The Debye temperature, estimated Vickers hardness, elastic constant C13 and elastic constant C33 of crystals that contain antimony

The table lists the Debye temperature, estimated Vickers hardness, elastic constant C13 and elastic constant C33 of 10 crystals that contain antimony. The values were calculated with MACE-MPA-0 in MACE 0.3.16.

```json
[
  {"crystal": "Al5SbP4", "structure": "I-4", "elastic Debye temperature (K)": 454.50, "estimated Vickers hardness (GPa)": 6.35, "C13 (GPa)": 69.6, "C33 (GPa)": 123.92},
  {"crystal": "Al5SbAs2P2", "structure": "I-4m2", "elastic Debye temperature (K)": 385.19, "estimated Vickers hardness (GPa)": 5.51, "C13 (GPa)": 64.8, "C33 (GPa)": 110.88},
  {"crystal": "Al4SbAsP2", "structure": "R3m", "elastic Debye temperature (K)": 376.74, "estimated Vickers hardness (GPa)": 5.15, "C13 (GPa)": 49.4, "C33 (GPa)": 139.89},
  {"crystal": "AlGa2SbAs2", "structure": "I-4m2", "elastic Debye temperature (K)": 279.05, "estimated Vickers hardness (GPa)": 4.40, "C13 (GPa)": 48.3, "C33 (GPa)": 90.26},
  {"crystal": "InBSbAs", "structure": "R3m", "elastic Debye temperature (K)": 223.67, "estimated Vickers hardness (GPa)": 3.15, "C13 (GPa)": 39.4, "C33 (GPa)": 101.04},
  {"crystal": "Al5BSb6", "structure": "P3m1", "elastic Debye temperature (K)": 262.87, "estimated Vickers hardness (GPa)": 3.76, "C13 (GPa)": 36.4, "C33 (GPa)": 107.99},
  {"crystal": "AlGa2InSb4", "structure": "R3m", "elastic Debye temperature (K)": 223.36, "estimated Vickers hardness (GPa)": 3.45, "C13 (GPa)": 26.2, "C33 (GPa)": 91.20},
  {"crystal": "InAlSb2", "structure": "R3m", "elastic Debye temperature (K)": 210.40, "estimated Vickers hardness (GPa)": 3.01, "C13 (GPa)": 26.1, "C33 (GPa)": 84.50},
  {"crystal": "Ga2In3Sb4As", "structure": "R3m", "elastic Debye temperature (K)": 200.88, "estimated Vickers hardness (GPa)": 3.00, "C13 (GPa)": 24.7, "C33 (GPa)": 83.19},
  {"crystal": "GaIn2Sb3", "structure": "P3m1", "elastic Debye temperature (K)": 194.90, "estimated Vickers hardness (GPa)": 2.94, "C13 (GPa)": 24.4, "C33 (GPa)": 82.21}
]
```

Crystals with a higher Debye temperature mostly have a higher elastic constant C33 as well. Compare AlGa2SbAs2 and InBSbAs. The Debye temperature is 279.05 K for AlGa2SbAs2 and 223.67 K for InBSbAs. The elastic constant C33 is 90.26 GPa for AlGa2SbAs2 and 101.04 GPa for InBSbAs. So AlGa2SbAs2 has the higher Debye temperature but the lower elastic constant C33. Of the crystals in the table, Al4SbAsP2 has the highest elastic constant C33, at 139.89 GPa. GaIn2Sb3 has the lowest, at 82.21 GPa.